Maximum gap near the Fermi level and change in volume per atom of point defects in crystals that contain aluminium

Using GPAW 26.7.0 at the PBE level, we obtained the maximum gap near the Fermi level and change in volume per atom of 15 point defects in crystals that contain aluminium, as listed below.

| crystal | crystal structure | defect | max. gap near the Fermi level (eV) | change in volume (%) |
|---|---|---|---|---|
| Al5AsP4 | R3m | S-doped, cell of 30 atoms | 1.302 | -0.3 |
| Al4As3P | P-43m | Zn-doped, cell of 32 atoms | 1.323 | -0.1 |
| Al5SbAs4 | I-4 | Te-doped, cell of 40 atoms | 1.352 | -0.1 |
| AlAs | zinc blende | 6.25% Zn | 1.460 | -0.1 |
| Ga3AlAs4 | Amm2 | Bi-doped, cell of 32 atoms | 0.209 | 2.1 |
| AlAgO2 | R-3m | Pb-doped, cell of 28 atoms | 1.454 | 2.4 |
| Al4AsP3 | P-4m2 | C-doped, +1.5% biaxial strain in the (001) plane, cell of 32 atoms | 1.215 | -2.3 |
| AlIn3O6 | R3 | 16.7% Ge | 1.193 | -1.5 |
| AlInP2 | P-4m2 | 6.25% Ge | 1.168 | 1.0 |
| AlGa4As5 | R3m | In-doped, cell of 30 atoms | 0.309 | 1.4 |
| AlIn2AsP2 | P3m1 | Si-doped, cell of 24 atoms | 0.533 | 0.6 |
| Al7As6P | Imm2 | Ge-doped, cell of 28 atoms | 0.848 | 0.8 |
| GaAlP2 | P-4m2 | Mg-doped, cell of 32 atoms | 1.582 | 0.9 |
| AlCuS2 | I-42d | Si-doped, cell of 32 atoms | 0.995 | 0.5 |
| AlN | wurtzite | O-doped, cell of 36 atoms | 3.517 | 1.0 |

Of all entries, Pb-doped AlAgO2 has the largest change in volume per atom (2.4 %) and C-doped Al4AsP3 the smallest (-2.3 %). The change in volume per atom and the maximum gap near the Fermi level do not appear to be related in any systematic way here. For the 3 entries that contain gallium, the mean change in volume per atom is 1.5 %, against 0.2 % for the others.